Table of defect formation energy and maximum shift of a host atom for point defects in crystals that contain boron

This section collects defect formation energy and maximum shift of a host atom for 8 point defects in crystals that contain boron. All values are my own MACE-MPA-0 results from MACE.

```
crystal    crystal structure                                            defect  defect formation energy (eV)  max. shift of a host atom (Å)
Al2B3N5                  R3m         B vacancy (site 3 of 3), cell of 39 atoms                          5.11                           0.19
TiNbB4                P6/mmm                      Ti vacancy, cell of 23 atoms                          4.65                           0.02
YB6                    Pm-3m                  B interstitial, cell of 29 atoms                          3.46                           0.57
B2PN                    P3m1   P-on-B antisite (4-fold site), cell of 36 atoms                          2.52                           0.15
GaBO3                   R-3c                B-on-Ga antisite, cell of 40 atoms                          1.77                           0.36
AlGa3B2P6                 Pm  P-on-Ga antisite (site 2 of 3), cell of 24 atoms                          1.27                           0.12
Mg3BN3                P4/mmm                  B interstitial, cell of 57 atoms                          0.89                           0.73
FeNiB2                  Amm2               Fe-on-Ni antisite, cell of 24 atoms                         -0.46                           0.04
```

In this set, knowing the maximum shift of a host atom of a crystal tells little about its defect formation energy.

The defect energies are for neutral defects, with atoms exchanged with the pure elements.